Crystals of three elements and their formation energy, mean nearest-neighbour distance and density

For 13 crystals of three elements, the formation energy, mean nearest-neighbour distance and density were obtained from r2SCAN calculations carried out with the unnamed plane-wave code, and the results are collected in the following table. The mean atomic mass is not a result of the calculations but follows directly from the chemical formula.

| crystal | formation energy (eV/atom) | mean atomic mass (u) | mean nearest-neighbour distance (Å) | density (g/cm³) |
|---|---|---|---|---|
| Pt2SiGe (P2_1/m) | -0.5843 | 123 | 2.4368 | 12.914 |
| CoIrGe2 (P2_1) | -0.0793 | 99 | 2.3371 | 11.916 |
| TaVGe (P4/nmm) | -0.4273 | 102 | 2.5785 | 11.122 |
| Pd4SiGe (P-6m2) | -0.4257 | 88 | 2.5515 | 10.031 |
| Ni2CuSn (Pmmm) | -0.0537 | 75 | 2.6110 | 9.588 |
| TiNb2N3 (C2/c) | -1.4109 | 46 | 2.1279 | 7.370 |
| Zr2VC3 (P-3m1) | -0.8084 | 45 | 2.2438 | 6.415 |
| TiAl2Ag (P-6m2) | -0.2236 | 52 | 2.7944 | 5.345 |
| YCuO2 (P6_3/mmc) | -2.6021 | 46 | 1.9267 | 5.002 |
| BaNiF6 (R-3m) | -2.7768 | 39 | 1.9042 | 4.779 |
| Zr3Al4C6 (R-3m) | -0.6409 | 35 | 2.1298 | 4.756 |
| Ti5NbO10 (Amm2) | -3.0706 | 31 | 1.9316 | 4.356 |
| GaBP2 (Cm) | -0.3572 | 36 | 2.0737 | 3.812 |

As a rule, those crystals whose mean nearest-neighbour distance is larger also have a formation energy that is higher. Not every pair follows the trend. Pt2SiGe, whose mean nearest-neighbour distance is larger than that of GaBP2 (2.4368 Å versus 2.0737 Å), has a formation energy of -0.5843 eV/atom, which is lower than the -0.3572 eV/atom found for GaBP2. A further counterexample is provided by TaVGe and CoIrGe2. Although the mean nearest-neighbour distance of TaVGe is larger (2.5785 Å against 2.3371 Å), its formation energy is lower, at -0.4273 eV/atom as opposed to -0.0793 eV/atom for CoIrGe2. Of all the entries, TiAl2Ag shows the largest mean nearest-neighbour distance (2.7944 Å) and BaNiF6 the smallest (1.9042 Å).